Computed band gaps across crystals of space group P2/m

For 9 crystals of space group P2/m, band gaps were calculated with VASP at the SCAN level, and the results are collected below. As input, the calculations used structures previously relaxed with r2SCAN. The column of mean atomic masses follows from each formula and needs no calculation.

```
crystal     band gap (eV)  mean atomic mass (u)
Y6ScAlN8              0.6                 44.84
Y6ScInN8              0.9                 50.33
HfTa2N3               0.0                 97.07
Y6ScGaN8              0.8                 47.51
Y6ScBN8               0.7                 43.83
Ta2W2CN               0.0                125.93
HfSi3O8               2.3                 32.56
NaLiSn4As4            0.0                 80.45
Ta5NbV2C8             0.0                 74.73
```

With one element moving down its group, the band gap changes without a single direction: Y6ScBN8 0.7 eV, Y6ScAlN8 0.6 eV, Y6ScGaN8 0.8 eV, Y6ScInN8 0.9 eV. Looking across the table, mean atomic mass tends to fall as band gap rises, although the trend is not strict. Against this trend, Y6ScInN8 has a larger band gap than Y6ScAlN8 (0.9 eV and 0.6 eV), but its mean atomic mass of 50.33 u is higher than the 44.84 u of Y6ScAlN8. Averaged over the 3 crystals that contain tantalum, the band gap is 0.0 eV, compared with 0.9 eV for all others.